### Calculated minimum direct gaps of crystals of space group Pnnm

Here we compare 13 crystals of space group Pnnm in terms of their minimum direct gaps. The values were computed with GLLB-SC, using GPAW 26.7.0. The crystal structures had been relaxed beforehand with PBEsol. Unlike the other columns, the mean atomic mass is not calculated but read off from the formula.

| crystal | minimum direct gap (eV) | mean atomic mass (u) |
|---|---|---|
| OsSb2 | 0.97 | 144.6 |
| OsSe2 | 1.32 | 116.1 |
| OsAs2 | 1.50 | 113.4 |
| OsP2 | 1.77 | 84.1 |
| InS | 2.42 | 73.4 |
| FeSe2 | 1.58 | 71.3 |
| FeAs2 | 0.98 | 68.6 |
| CaBr2 | 8.24 | 66.6 |
| CdCl2 | 4.91 | 61.1 |
| SrCl2 | 9.84 | 52.8 |
| FeS2 | 2.21 | 40.0 |
| CaCl2 | 9.73 | 37.0 |
| Mg3B2O6 | 9.49 | 17.3 |

The minimum direct gap is largest for SrCl2 (9.84 eV) and smallest for OsSb2 (0.97 eV). The minimum direct gap and the mean atomic mass broadly run against each other: where the minimum direct gap is larger, the mean atomic mass is usually lower. One exception is OsP2: its minimum direct gap of 1.77 eV is larger than that of FeAs2 (0.98 eV), but its mean atomic mass, 84.1 u, is higher than the 68.6 u of FeAs2. The 3 crystals that contain chlorine have a mean minimum direct gap of 8.16 eV, the others one of 3.05 eV. Compare OsSb2 and FeAs2: the minimum direct gap is 0.97 eV and 0.98 eV, nearly identical, whereas the mean atomic mass is 144.6 u and 68.6 u. A clear group trend appears in OsP2 1.77 eV, OsAs2 1.50 eV, OsSb2 0.97 eV, where the minimum direct gap decreases step by step as one element moves down its group.